**Crystals that contain carbon: density and mean nearest-neighbour distance**

We calculated the density and mean nearest-neighbour distance of 10 crystals that contain carbon with PBEsol, using SIESTA 5.4.2. The values are collected below. Only the mean atomic mass is not a calculated value. It is derived from the formula.

| crystal | structure | mean atomic mass (u) | density (g/cm³) | mean nearest-neighbour distance (Å) |
|---|---|---|---|---|
| TiGeSnC | P3m1 | 62.80 | 5.620 | 2.1917 |
| HfGeSnC | R3m | 95.46 | 7.685 | 2.3135 |
| AlGaCO | P6_3mc | 31.18 | 4.849 | 1.9368 |
| BaC2 | P6/mmm | 53.78 | 7.276 | 2.1312 |
| Si7C | Cm | 26.08 | 2.425 | 2.1370 |
| Ti8C5 | R-3m | 34.08 | 4.665 | 2.1016 |
| TiVC2 | Fd-3m | 30.71 | 5.466 | 2.0929 |
| Zr4HfP3C2 | R-3m | 66.03 | 6.977 | 2.4511 |
| La3PbC | Pm-3m | 127.19 | 7.524 | 2.8137 |
| Si8GeC | R3m | 30.93 | 2.777 | 2.2261 |

The mean nearest-neighbour distance is largest for La3PbC and smallest for AlGaCO, with values of 2.8137 Å and 1.9368 Å. The mean nearest-neighbour distance and the mean atomic mass tend to rise together: where the mean nearest-neighbour distance is larger, the mean atomic mass is usually higher. Si7C and AlGaCO break the pattern. Si7C has the larger mean nearest-neighbour distance, 2.1370 Å to 1.9368 Å, but its mean atomic mass is lower, 26.08 u to 31.18 u.